# Point defects in crystals that contain hafnium: maximum atomic spin moment and gap between filled and empty levels

The following 12 point defects in crystals that contain hafnium were calculated with LDA, using VASP. For each crystal the table shows the maximum atomic spin moment and gap between filled and empty levels. We took the structures as relaxed with PBE and did not relax them again.

| crystal | crystal structure | defect | max. spin moment of an atom (μB) | gap between filled and empty levels (eV) |
|---|---|---|---|---|
| ZrHfO4 | C2/m | 25% Sb | 0.234 | 0.02 |
| HfTiSi2O8 | I-4m2 | P-doped, cell of 36 atoms | 0.318 | 0.13 |
| HfTiPb2O6 | P4mm | In-doped, cell of 30 atoms | 0.370 | 0.06 |
| HfO2 | P2_1/c | Cu-doped, cell of 24 atoms | 0.344 | 0.08 |
| ZrHf3O8 | P1 | N-doped, cell of 24 atoms | 0.484 | 0.61 |
| Zr3HfO8 | I-42m | Cu interstitial, cell of 25 atoms | 0.121 | 0.00 |
| HfSiC2 | R3m | Si vacancy, cell of 27 atoms | 0.000 | 0.00 |
| HfSn3O8 | P2/m | 12.5% N | 0.573 | 0.18 |
| HfSeS | – | Se vacancy, sheet, cell of 35 atoms | 0.000 | 0.00 |
| Hf3TiO8 | I-42m | H interstitial, cell of 25 atoms | 0.481 | 0.00 |
| HfTiO4 | I-4m2 | N-doped, cell of 30 atoms | 0.457 | 0.65 |
| HfTiGe2O8 | I-4m2 | Ga-doped, cell of 24 atoms | 0.092 | 0.00 |

- Crystals with a larger gap between filled and empty levels mostly have a larger maximum atomic spin moment as well, though this is a tendency and not a strict rule.
- The trend does not hold for P-doped HfTiSi2O8 and the H interstitial in Hf3TiO8. The gap between filled and empty levels is 0.13 eV for P-doped HfTiSi2O8 and 0.00 eV for the H interstitial in Hf3TiO8, while the maximum atomic spin moment is 0.318 μB and 0.481 μB respectively, so the maximum atomic spin moment of P-doped HfTiSi2O8 is smaller.
- Likewise, N-doped HfTiO4 has a larger gap between filled and empty levels than HfSn3O8 with 12.5% N (0.65 eV and 0.18 eV), but its maximum atomic spin moment is smaller than that of HfSn3O8 with 12.5% N: 0.457 μB for N-doped HfTiO4 compared with 0.573 μB for HfSn3O8 with 12.5% N.